We calculated the maximum atomic spin moments of 11 crystals of two elements with PBEsol, using GPAW 26.7.0, and collected the results in the table. The crystal structures were relaxed beforehand with another method, r2SCAN. The mean atomic mass column needs no calculation of the crystal. The formula fixes it.

```
crystal,mean atomic mass (u),max. spin moment of an atom (μB)
CoCu7 (P-6m2),63,1.2
Fe2O3 (R-3c),32,3.0
CoGe (P2_13),66,0.0
TiCo3 (Cu3Au type),56,1.0
Mn3Ge (P6_3/mmc),59,2.7
MnSe (zinc blende),67,4.3
AlCo (P2_13),43,0.0
VBe12 (I4/mmm),12,0.2
FeO (rock salt),36,3.5
Cu4O3 (I4_1/amd),43,0.2
CoS2 (Pa-3),41,0.9
```

Mean maximum atomic spin moment: 0.6 μB for the 5 crystals that contain cobalt, 2.3 μB for all others. Knowing the maximum atomic spin moment of a crystal here tells you little about its mean atomic mass.